# Results for crystals with the Heusler structure: lattice parameter a and Fermi velocity

Using rSCAN in VASP, we calculate the lattice parameter a and Fermi velocity for each of 13 crystals with the Heusler structure. The table shows the values.

\begin{tabular}{lrr}
\hline
crystal & a (Å) & mean Fermi velocity (×10⁵ m/s) \\
\hline
MgScAg2 & 6.709 & 5.6 \\
CoAu2Sn & 6.554 & 5.1 \\
LiIn2Pt & 6.551 & 11.8 \\
LiIn2Rh & 6.471 & 9.5 \\
NiAu2Sn & 6.460 & 6.5 \\
MgZnAg2 & 6.417 & 13.9 \\
MgScCu2 & 6.343 & 5.4 \\
LiAlAg2 & 6.287 & 12.7 \\
LiAl2Pd & 6.060 & 11.2 \\
LiGa2Rh & 6.003 & 9.0 \\
LiAl2Rh & 5.988 & 8.5 \\
MnCo2Sb & 5.966 & 8.1 \\
CoNi2Sn & 5.889 & 1.9 \\
\hline
\end{tabular}

No clear tendency connects Fermi velocity and lattice parameter a in the table. The lattice parameter a ranges from 5.889 Å for CoNi2Sn to 6.709 Å for MgScAg2.